The table lists density and volume per atom for 13 crystals that contain silicon, calculated with SevenNet-0 in SevenNet. The mean atomic mass derives from the composition alone and was not part of the calculations. Not all of the crystals listed are necessarily obtainable, and calculations of this kind cannot decide this. Some exist only on paper.

\begin{tabular}{lrrrr}
\hline
crystal & structure & mean atomic mass (u) & density (g/cm³) & volume per atom (Å³) \\
\hline
Sc2Al2SiO8 & C2/m & 23 & 3.680 & 10.4 \\
Si3C & P3m1 & 24 & 2.795 & 14.3 \\
SnSiO4 & Pmma & 35 & 2.575 & 22.7 \\
TiVSi4 & Amm2 & 35 & 4.311 & 13.6 \\
SiGeC & C2/m & 38 & 4.256 & 14.7 \\
CdSiO3 & Imm2 & 38 & 6.213 & 10.1 \\
FeNi3Si2 & P-3m1 & 48 & 7.351 & 10.8 \\
Si3Ge2PbC2 & Pm & 58 & 5.599 & 17.1 \\
MoSi & P2\_13 & 62 & 7.039 & 14.6 \\
SiSn & R3m & 73 & 4.398 & 27.7 \\
CoPtSiGe & Pmc2\_1 & 89 & 10.391 & 14.2 \\
Ta2V3Si & P6\_3/mmc & 90 & 10.142 & 14.8 \\
Zr10SiSb6As & P-31m & 97 & 7.527 & 21.4 \\
\hline
\end{tabular}

Where the mean atomic mass is higher, the density is mostly higher as well. An exception is SiSn: its mean atomic mass is higher than that of FeNi3Si2 (73 u against 48 u), but its density is lower (4.398 g/cm³ against 7.351 g/cm³). Density is mean atomic mass over volume per atom. SiSn has the heavier atoms, but they take up more room (27.7 Å³ against 10.8 Å³ for FeNi3Si2), so SiSn is less dense. Likewise, SnSiO4 has a higher mean atomic mass than Sc2Al2SiO8 (35 u and 23 u), but a lower density (2.575 g/cm³ and 3.680 g/cm³). That SnSiO4 is less dense than Sc2Al2SiO8 despite heavier atoms is due to the volume per atom, which is 22.7 Å³ in SnSiO4 and 10.4 Å³ in Sc2Al2SiO8.